The table lists the volume per atom and density of 14 crystals of space group P-6m2, calculated with PBE in the unnamed code. Mean atomic masses come from the formulas, not from the calculations.

| crystal | mean atomic mass (u) | volume per atom (Å³) | density (g/cm³) |
|---|---|---|---|
| RhIr2 | 162.5 | 14.4 | 18.7 |
| TaN | 97.5 | 10.9 | 14.8 |
| Ag3B | 83.6 | 15.3 | 9.1 |
| HfO3 | 56.6 | 12.9 | 7.3 |
| Ti5W | 70.5 | 17.0 | 6.9 |
| CsHfS2 | 93.9 | 24.8 | 6.3 |
| Ru2S3 | 59.7 | 17.2 | 5.8 |
| Zn4BeO | 47.8 | 14.5 | 5.5 |
| AlIn2N3 | 49.8 | 19.6 | 4.2 |
| InP2 | 58.9 | 23.3 | 4.2 |
| HfSnTeS3 | 86.8 | 36.6 | 3.9 |
| Al5Cu | 33.1 | 15.7 | 3.5 |
| Na4Au | 57.8 | 39.5 | 2.4 |
| ScAl3 | 31.5 | 30.3 | 1.7 |

Crystals with a higher density mostly have a smaller volume per atom. Compare CsHfS2 and Al5Cu: the density of CsHfS2 is higher (6.3 g/cm³ against 3.5 g/cm³), but its volume per atom is larger (24.8 Å³ against 15.7 Å³). CsHfS2 has the larger volume per atom, yet it is denser than Al5Cu. Its atoms average 93.9 u, against 33.1 u for Al5Cu, and that difference in mass decides the density. At 39.5 Å³, the volume per atom of Na4Au is the largest in the table. At 10.9 Å³, that of TaN is the smallest.